A table of films with (100) faces and their ionisation energy and minimum direct gap

We calculated the ionisation energy and minimum direct gap for 13 films with (100) faces with LDA in SIESTA, and the results are listed below. A different method, r2SCAN, was used earlier to relax the crystal structures.

| crystal | crystal structure | film | ionisation energy (eV) | minimum direct gap (eV) |
|---|---|---|---|---|
| Na3BiO4(100) | I-42m | 10.5 Å | 5.82 | 0.84 |
| Al2GaInN4(100) | I-4 | 11.3 Å | 5.06 | 0.67 |
| Cd5Se2S3(100) | I-4m2 | 8.4 Å | 6.05 | 1.52 |
| Ga3Sb2P(100) | Imm2 | 8.3 Å | 4.89 | 0.96 |
| Al2Ga3Sb4As(100) | Imm2 | 8.6 Å | 4.79 | 0.54 |
| SiO2(100) | rutile | 4.2 Å | 9.12 | 4.68 |
| IrSnSe(100) | P2_1/c | 11.8 Å | 4.35 | 0.38 |
| Ga2InSb3(100) | I-4m2 | 4.4 Å | 4.83 | 0.79 |
| Ga2O3(100) | C2/m | 11.9 Å | 7.30 | 2.09 |
| TaAlO4(100) | C2/m | 5.8 Å | 7.88 | 4.34 |
| ZnSiN2(100) | Pna2_1 | 5.2 Å | 5.66 | 2.61 |
| Ca4Bi2O(100) | I4/mmm | 9.4 Å | 2.84 | 0.47 |
| MgZn4S5(100) | Imm2 | 5.7 Å | 6.24 | 2.80 |

As a general tendency, the minimum direct gap is larger where the ionisation energy is higher. The trend is not followed by Cd5Se2S3(100) and ZnSiN2(100). The ionisation energy of Cd5Se2S3(100) is higher (6.05 eV, against 5.66 eV for ZnSiN2(100)), while the minimum direct gap of Cd5Se2S3(100), at 1.52 eV, is smaller than the 2.61 eV of ZnSiN2(100). The crystals that contain antimony, 3 in all, have a mean minimum direct gap of 0.76 eV, while the other crystals have a mean of 2.04 eV. The minimum direct gap runs from 0.38 eV for IrSnSe(100) up to 4.68 eV for SiO2(100).